## Computed volume per atom and band gap on the k-point mesh across crystals that contain oxygen

Calculated volume per atom and band gap on the k-point mesh for 11 crystals that contain oxygen (PBE+U, VASP 6.6.1). A gap below 0.1 eV counts as zero. Mean atomic mass comes straight from the formula, not from the calculations. These calculations do not show whether all of these crystals can be made. Some exist only on paper.

```
crystal,volume per atom (Å³),gap on the k-point mesh (eV),mean atomic mass (u)
V2S3O9 (P1),14.77,2.1,24.43
LiYCrO4 (P2_1/c),12.98,2.0,30.26
K3YMn2O6 (Pnnm),19.51,1.2,34.34
LiV4Ag3O12 (Cm),12.65,1.6,36.32
Cs2Na4Ni2O5 (P4_2/mnm),17.42,2.1,42.70
Sr3VZnO6 (Cc),13.88,1.8,43.20
MnCrSb2O6 (R3),13.22,0.0,44.64
BaVO3 (P1),13.55,0.8,47.25
GaNi2OsO6 (P2_1/c),10.29,0.3,47.33
Cs2K2Mn3O5 (P-1),19.49,1.4,49.07
Sr3MnTlO6 (C2/c),14.80,0.7,56.20
```

Where the mean atomic mass is higher, the band gap on the k-point mesh tends to be smaller. Sr3VZnO6 goes against this: its mean atomic mass is higher than that of K3YMn2O6 (43.20 u against 34.34 u), yet its band gap on the k-point mesh of 1.8 eV is larger than the 1.2 eV of K3YMn2O6. The same happens with Cs2K2Mn3O5 against MnCrSb2O6. Cs2K2Mn3O5 shows the higher mean atomic mass, 49.07 u to 44.64 u, while its band gap on the k-point mesh of 1.4 eV is larger than the 0.0 eV of MnCrSb2O6. For the 4 entries that contain manganese, the mean band gap on the k-point mesh comes to 0.8 eV, against 1.5 eV for the others.